The table below lists the volume per atom and formation energy of 7 crystals of space group P4_2/mnm that contain bismuth, calculated with PBE in VASP 6.6.1.

| crystal | volume per atom (Å³) | formation energy (eV/atom) |
|---|---|---|
| CoPb3Bi | 26.91 | 0.132 |
| CrCuPb2Bi | 25.12 | 0.322 |
| Mg3NiBi | 21.52 | -0.088 |
| HgBi2O6 | 14.95 | -0.646 |
| ZnBi2O6 | 13.46 | -0.928 |
| MgBi2O6 | 13.31 | -1.259 |
| CuBi2O6 | 13.30 | -0.706 |

Crystals with a larger volume per atom mostly have a higher formation energy as well. One pair that goes against it is CoPb3Bi (volume per atom 26.91 Å³, formation energy 0.132 eV/atom) and CrCuPb2Bi (volume per atom 25.12 Å³, formation energy 0.322 eV/atom). CoPb3Bi has the larger volume per atom, yet its formation energy is lower. Mean volume per atom: 13.76 Å³ for the 4 crystals that contain oxygen, 24.52 Å³ for all others. The largest volume per atom in the table belongs to CoPb3Bi (26.91 Å³), the smallest to CuBi2O6 (13.30 Å³).